### Computed volume per atom and density of crystals that contain barium

The table lists 11 crystals that contain barium with their volume per atom and density. All values were calculated with PBE in VASP 6.6.1.

```
crystal  structure  volume per atom (Å³)  density (g/cm³)
BaCoO2      P6/mmm                 15.28              6.2
BaC3        P6/mmm                 12.53              5.7
BaZr2O3       Cmmm                 17.77              5.7
Ba2SrRe      P-6m2                 42.31              5.4
BaSc2C2     P4/mmm                 17.31              4.8
BaAg2F6         P1                 18.43              4.7
BaS           Ama2                 33.68              4.2
Ba3TeC3      Pm-3m                 38.04              3.6
BaBr          Pmmm                 50.50              3.6
BaS         P2_1/m                 40.75              3.5
Ba4Er         P31m                 76.71              3.1
```

The density and the volume per atom tend to move in opposite directions. Where the density is higher, the volume per atom is mostly smaller. Compare Ba2SrRe and BaS (Ama2). The density of Ba2SrRe is higher, at 5.4 g/cm³ against 4.2 g/cm³. Yet its volume per atom is larger: 42.31 Å³ against 33.68 Å³.

Ba2SrRe has the larger volume per atom, yet it is the denser of the two. The reason is the mass of its atoms. Their mean mass is 137.12 u, against 84.70 u for BaS (Ama2). Density is mean atomic mass over volume per atom, so the heavier atoms decide the matter. At the top of the range lies BaCoO2, with a density of 6.2 g/cm³. At the bottom lies Ba4Er, with 3.1 g/cm³.